Computed band gap and effective electron mass for crystals that contain thallium

We calculated the band gap and effective electron mass of 8 crystals that contain thallium. The method was PBEsol, and the runs were done in FLEUR. One point on the geometry. The structures come from an earlier relaxation with r2SCAN. Keep in mind that the mean atomic mass is not computed. It is fixed by the formula.

```
crystal           structure  band gap (eV)  electron mass (mₑ)  mean atomic mass (u)
Tl2SiF6               Fm-3m           4.78                 0.5                    61
NaTlO2                 R-3m           0.66                 0.2                    65
ZnTlF3     cubic perovskite           3.83                 0.5                    65
InTlTeS4                I-4           1.01                 0.4                    82
Tl2TeS4                I4/m           0.86                 0.3                    95
KTl2Bi3S6              C2/m           0.79                 0.2                   106
TlAgTe               P4/nmm           0.34                 0.1                   147
TlPbI3     cubic perovskite           1.26                 0.2                   158
```

Now compare the band gap with the effective electron mass. Crystals whose band gap is larger mostly have a larger effective electron mass too. This is a tendency, not a strict rule. Compare TlPbI3 with Tl2TeS4. The band gap is 1.26 eV for TlPbI3 and 0.86 eV for Tl2TeS4. The effective electron mass is 0.2 mₑ for TlPbI3 and 0.3 mₑ for Tl2TeS4. So here the trend breaks, since the effective electron mass of TlPbI3 is smaller.